## A table of substitution energy, distance to the site's neighbours and change in volume per atom for antimony-doped crystals that contain oxygen

The table below collects the substitution energy, distance to the site's neighbours and change in volume per atom for 9 antimony-doped crystals that contain oxygen, computed with PET-OMat-S in UPET.

| crystal | crystal structure | defect | substitution energy (eV) | mean distance to neighbours (Å) | change in volume (%) |
|---|---|---|---|---|---|
| ZrSiO4 | I4_1/amd | Sb-doped, cell of 36 atoms | 7.2 | 1.878 | 3.556 |
| MgSiO3 | C2/c | Sb-doped, cell of 60 atoms | 6.2 | 1.931 | 1.379 |
| SiO2 | P4_12_12 | Sb-doped, cell of 24 atoms | 6.0 | 1.993 | 6.625 |
| ZrHfTi2O8 | Imm2 | Sb-doped, cell of 36 atoms | 5.1 | 2.025 | 1.149 |
| SnSiO4 | Cmmm | Sb-doped, cell of 24 atoms | 1.9 | 2.055 | 0.506 |
| CdSnO3 | R32 | Sb-doped, cell of 30 atoms | 0.9 | 2.070 | 0.650 |
| Ba2TiNbO6 | P4/mmm | Sb-doped, cell of 40 atoms | 5.7 | 2.240 | 4.361 |
| Mg4ZnO5 | R-3m | Sb-doped, cell of 40 atoms | 4.3 | 2.329 | 4.376 |
| Ca3GeO | Imma | Sb-doped, cell of 30 atoms | -0.7 | 3.426 | 1.030 |

Broadly, crystals with a higher substitution energy have a smaller distance to the site's neighbours, though not every pair follows this. Not every pair fits. With 5.7 eV, Sb-doped Ba2TiNbO6 has a higher substitution energy than Sb-doped SnSiO4 (1.9 eV), and still its distance to the site's neighbours of 2.240 Å is larger than that of Sb-doped SnSiO4, 2.055 Å. Look also at Sb-doped Mg4ZnO5 and Sb-doped CdSnO3. With 4.3 eV against 0.9 eV, Sb-doped Mg4ZnO5 has the higher substitution energy, but its distance to the site's neighbours of 2.329 Å is larger than the 2.070 Å of Sb-doped CdSnO3, so this pair breaks the tendency as well. If we look down the substitution energy column, Sb-doped ZrSiO4 has the highest substitution energy, 7.2 eV, while Sb-doped Ca3GeO has the lowest substitution energy, -0.7 eV.